### The maximum atomic spin moments of crystals that contain iron

Calculations with TPSS, carried out in VASP 6.6.1, provide the maximum atomic spin moments of the 10 crystals that contain iron listed in the table below. The calculations were performed on crystal structures that had first been relaxed with PBE. Whereas the other quantities were calculated, the mean atomic mass is fixed by the chemical formula.

```
crystal	mean atomic mass (u)	max. spin moment of an atom (μB)
FeCoB2 (Pmn2_1)	34.1	1.3
NbFe2 (P6_3/mmc)	68.2	1.5
HfFe6Ge6 (P6/mmm)	73.0	2.0
TiFe6Ge6 (P6/mmm)	63.0	2.0
Fe3Si (Pm-3n)	48.9	2.2
Fe5NiGeSn (Amm2)	66.2	2.4
FeCo2Ni2 (I4/mmm)	58.2	2.6
Fe2Co2NiPd (P4/mmm)	65.8	2.8
AlFeBi2O6 (Fm-3m)	59.7	3.1
KHf2FeO6 (Amm2)	54.8	3.9
```

There is no evident relation in this table between the maximum atomic spin moment of a crystal and its mean atomic mass.